## Calculated volume per atom, net spin moment per atom and formation energy of crystals that contain lanthanum

The following values of volume per atom, net spin moment per atom and formation energy were obtained from PBE+U calculations in VASP for 11 crystals that contain lanthanum.

```
crystal	volume per atom (Å³)	net moment per atom (μB)	formation energy (eV/atom)
La4EuZn2Bi (I4/mcm)	31.6	0.927	-0.42
LaTlFeO4 (Cmme)	14.2	0.000	-2.18
LaV5O12 (R-3m)	13.0	0.222	-2.44
LaVTeO6 (Cc)	14.0	0.222	-2.60
Cs3LaV2O8 (P2_1/m)	19.7	0.000	-2.72
La3Cr5SiO14 (P3)	13.3	0.652	-2.85
LiLaVO4 (P4/nmm)	12.6	0.000	-2.94
La2VCoO6 (P2_1/c)	12.5	0.400	-3.03
La3FeWO9 (P6_3)	15.2	0.000	-3.11
BaLa2FeO5 (P4/mbm)	15.9	0.444	-3.12
LaVF6 (Cmme)	13.0	0.250	-3.73
```

For LiLaVO4 and La2VCoO6, the volume per atom is nearly equal (12.6 Å³ and 12.5 Å³), while the net spin moment per atom differs markedly (0.000 μB and 0.400 μB). Knowing the volume per atom of a crystal in this table gives no clear indication of its net spin moment per atom. Not all of the crystals considered here are necessarily accessible, since calculations of this kind do not decide that, and some exist only on paper.